The table lists 13 films with (11-20) faces. For each one it gives the work function and density of states near the Fermi level. All values were calculated with r2SCAN in VASP. The structures used here come from an earlier relaxation with PBEsol, which is another method.

```
crystal          crystal structure    film  work function (eV)  DOS within 0.2 eV of the Fermi level (states/eV per atom)
Ce2NiSi3(11-20)              P-6m2   8.1 Å                3.69                                                       1.18
HfTa(11-20)                   R-3m   6.1 Å                3.28                                                       1.15
CoNi(11-20)                WC type   7.3 Å                4.34                                                       0.96
CoNiO2(11-20)                 R-3m   4.2 Å                4.66                                                       0.71
WMo6(11-20)                    R-3  11.7 Å                4.22                                                       0.65
TaW2C3(11-20)                P-6m2   7.3 Å                4.54                                                       0.51
Nb3VN4(11-20)                P-6m2   7.3 Å                3.94                                                       0.44
CoPdO2(11-20)                 R-3m   5.6 Å                4.81                                                       0.44
Hf4CN3(11-20)                 R-3m   6.4 Å                3.42                                                       0.41
TaNbC2(11-20)                P-6m2   6.1 Å                3.79                                                       0.40
TaSiC2(11-20)                  R3m   9.6 Å                3.98                                                       0.21
CrCuSe2(11-20)                 R3m   7.4 Å                5.00                                                       0.18
LiVO2(11-20)                  R-3m   5.5 Å                3.37                                                       0.09
```

Knowing the work function of a crystal in this table does not help you guess its density of states near the Fermi level. Of the crystals listed, 3 contain cobalt. Their work function averages 4.60 eV, against 3.92 eV for the others.